# Crystals of space group C2/m that contain nitrogen: band gaps

Calculated with PBEsol in VASP, the band gaps of 9 crystals of space group C2/m that contain nitrogen are set out below. The mean atomic mass requires no calculation, being determined by the formula.

```
crystal      mean atomic mass (u)  band gap (eV)
Hf3Ti2WN6                   74.92           0.00
Zr4Hf2CN5                   66.99           0.00
Y6AlGaN8                    46.39           0.43
Y6ScInN8                    50.33           0.44
Sc4InN5                     36.47           0.66
Y2ScAl2InN6                 39.63           0.86
TaNO                        70.32           2.19
MgCd2C3N6                   30.77           2.43
Al10GaInN12                 25.94           3.39
```

The mean atomic masses and band gaps broadly run in opposite directions: crystals with a higher mean atomic mass mostly show a smaller band gap. Compare TaNO with Y6AlGaN8: the mean atomic mass is 70.32 u for TaNO and 46.39 u for Y6AlGaN8, so higher for TaNO, whereas the band gap of TaNO, 2.19 eV, is larger than that of Y6AlGaN8, 0.43 eV.

The band gaps from PBEsol should be read as typically smaller than the measured values.